**Calculated elastic constant C11, elastic constant C33, volume per atom and elastic constant C12 of crystals of space group P4mm**

The following table summarises elastic constant C11, elastic constant C33, volume per atom and elastic constant C12 for 15 crystals of space group P4mm. The values were computed in MACE at the MACE-MPA-0 level.

| crystal | C11 (GPa) | C33 (GPa) | volume per atom (Å³) | C12 (GPa) |
|---|---|---|---|---|
| Mn3GaFe3Ge | 136.2 | 141 | 12.42 | 82 |
| Al2CoNi3 | 208.4 | 164 | 11.60 | 121 |
| GdB5C | 413.4 | 447 | 9.53 | 88 |
| MnFeCoPt | 265.7 | 224 | 13.25 | 95 |
| NaLiFe2As2 | 105.3 | 117 | 15.79 | 45 |
| Zn3FeNi3Ge | 158.6 | 152 | 12.65 | 115 |
| CoBiSO2 | 114.5 | 96 | 15.99 | 64 |
| TiAlCu2 | 157.4 | 156 | 13.95 | 106 |
| Ti3Ta2CuRh4 | 280.9 | 274 | 15.17 | 127 |
| Co3NiPtRu5 | 448.9 | 366 | 12.92 | 152 |
| CeTi2Si2Sb | 104.5 | 79 | 20.43 | 68 |
| Ag3Rh3Sb2 | 163.0 | 123 | 17.48 | 96 |
| SrNbRu2Si2 | 191.3 | 85 | 19.87 | 80 |
| LuFeBC | 181.1 | 200 | 11.67 | 74 |
| Ti7Al4Ag3 | 196.0 | 179 | 16.60 | 73 |

The volume per atom is largest for CeTi2Si2Sb, with 20.43 Å³, and smallest for GdB5C, with 9.53 Å³. A higher elastic constant C33 mostly goes with a smaller volume per atom. One departure from this is found for Ti3Ta2CuRh4 compared with Mn3GaFe3Ge. The elastic constant C33 is higher for Ti3Ta2CuRh4 (274 GPa against 141 GPa), but the volume per atom is larger (15.17 Å³ against 12.42 Å³). For Co3NiPtRu5, a higher elastic constant C33 is obtained than for Al2CoNi3 (366 GPa against 164 GPa). Even so, the volume per atom of Co3NiPtRu5 (12.92 Å³) is larger than that of Al2CoNi3 (11.60 Å³), so this pair runs counter to the tendency as well. Among the 3 crystals that contain nickel, the volume per atom averages 12.39 Å³, against 15.18 Å³ among the others.

Whether each of these crystals can actually be made is not established by such calculations, and some exist only on paper.